For 11 crystals that contain germanium, volume per atom, formation energy and density were computed with VASP at the r2SCAN-L level and are collected below.

```
crystal	volume per atom (Å³)	formation energy (eV/atom)	density (g/cm³)
ZrPtGe (half-Heusler)	19.799	-0.9997	10.0
Pt4SiGe (P4/mmm)	16.425	-0.5026	14.8
Ni2Pt2SiGe (P4mm)	13.377	-0.4526	12.6
MgZnGe2As4 (I-4)	23.765	-0.2599	4.7
Ti2VGe6 (C222)	15.475	-0.2358	6.9
CdCu2GeTe4 (I-42m)	28.992	-0.2142	5.9
ZnGeAs2 (I-42d)	22.817	-0.2040	5.2
GeSe2 (P3_121)	27.245	-0.1943	4.7
RuGe2 (I4/mcm)	15.782	-0.0659	8.6
Ru4SiGe (P4/mmm)	15.327	0.0748	9.1
W2SiGe (Cmmm)	15.124	0.4569	12.9
```

The data show a tendency for density to be lower where volume per atom is larger. Compared with Ti2VGe6, ZrPtGe has a larger volume per atom (19.799 Å³ versus 15.475 Å³) and yet a higher density (10.0 g/cm³ versus 6.9 g/cm³). ZrPtGe is denser than Ti2VGe6 despite its larger volume per atom because its atoms are heavier on average, 119.64 u against 64.72 u. Density is mean atomic mass divided by volume per atom, so the heavier atoms account for the difference. Among the 4 crystals that contain silicon, the mean density is 12.3 g/cm³. For all others it is 6.6 g/cm³.